This table holds minimum direct gaps of 8 crystals that contain silicon. None of it is measured. I calculated everything with HSE06 in the unnamed plane-wave code. Structural relaxation was done separately, with r2SCAN. Unlike the other columns, the mean atomic mass needs no calculation. The formula gives it.

| crystal | structure | mean atomic mass (u) | minimum direct gap (eV) |
|---|---|---|---|
| SiO2 | C222_1 | 20.03 | 7.492 |
| SiO2 | P3_221 | 20.03 | 8.082 |
| SiO2 | P4_12_12 | 20.03 | 7.509 |
| SiO2 | I-42d | 20.03 | 7.720 |
| Li2SiF6 | P321 | 17.33 | 11.025 |
| SiGe2C3 | P3m1 | 34.90 | 4.213 |
| Cd2SiSnP4 | I-4 | 61.94 | 1.968 |
| SiPbO3 | cubic perovskite | 56.66 | 4.266 |

Of all entries, Li2SiF6 has the largest minimum direct gap (11.025 eV) and Cd2SiSnP4 the smallest (1.968 eV). Where the minimum direct gap is larger, the mean atomic mass is mostly lower. Compare SiPbO3 and SiGe2C3. The minimum direct gap of SiPbO3 is larger (4.266 eV against 4.213 eV), but its mean atomic mass, 56.66 u, is higher than that of SiGe2C3, 34.90 u. For SiGe2C3 and SiPbO3 the minimum direct gap is almost equal (4.213 eV, 4.266 eV). Their mean atomic masses differ clearly, 34.90 u and 56.66 u.